## Results for crystals of space group F-43m, mean nearest-neighbour distance, elastic constant C12, minimum optical phonon frequency and elastic constant C11

For 9 crystals of space group F-43m, mean nearest-neighbour distance, elastic constant C12, minimum optical phonon frequency and elastic constant C11 were computed with PET-OMat-S, using UPET, and are collected below.

| crystal | mean nearest-neighbour distance (Å) | C12 (GPa) | min. optical phonon at Γ (cm⁻¹) | C11 (GPa) |
|---|---|---|---|---|
| AlCoNiCu | 2.471 | 165 | 171.81 | 157 |
| AlCoAgIr | 2.645 | 162 | 128.64 | 170 |
| MnGa4FeO8 | 2.033 | 139 | 126.25 | 200 |
| MgSc4NiO8 | 2.070 | 114 | 116.67 | 201 |
| ZnNiAuPd | 2.652 | 154 | 113.86 | 138 |
| ZrHfAlCu | 2.881 | 100 | 109.01 | 69 |
| Mn4AlCuSe8 | 2.459 | 58 | 73.28 | 81 |
| CdAg2Pb | 3.074 | 62 | 54.65 | 42 |
| Mg2CuGe | 2.826 | 69 | 47.24 | 40 |

Sorting by elastic constant C11 roughly reverses the order by mean nearest-neighbour distance, with a higher elastic constant C11 usually meaning a smaller mean nearest-neighbour distance. Compared with Mn4AlCuSe8, AlCoAgIr has a higher elastic constant C11, 170 GPa against 81 GPa, and nevertheless a larger mean nearest-neighbour distance, 2.645 Å against 2.459 Å. Range of mean nearest-neighbour distance: from 2.033 Å for MnGa4FeO8 up to 3.074 Å for CdAg2Pb.